**Band gap and mean nearest-neighbour distance computed for crystals of space group P6_3/mcm**

For 7 crystals of space group P6_3/mcm, the table reports the band gap and mean nearest-neighbour distance, computed at the LDA level in CP2K.

```
crystal   band gap (eV)  mean nearest-neighbour distance (Å)
AlB2N3              2.9                               1.5059
ScB2N3              0.9                               1.5391
Ga2InN3             0.8                               1.8677
Mn5Si3              0.0                               2.2547
Zr5SiSb3            0.0                               2.7886
Zr5GaSn3            0.0                               2.8167
Zr5AlSn3            0.0                               2.8307
```

Values of the mean nearest-neighbour distance lie between 1.5059 Å, for AlB2N3, and 2.8307 Å, for Zr5AlSn3. As a tendency, the mean nearest-neighbour distance is smaller for crystals whose band gap is larger.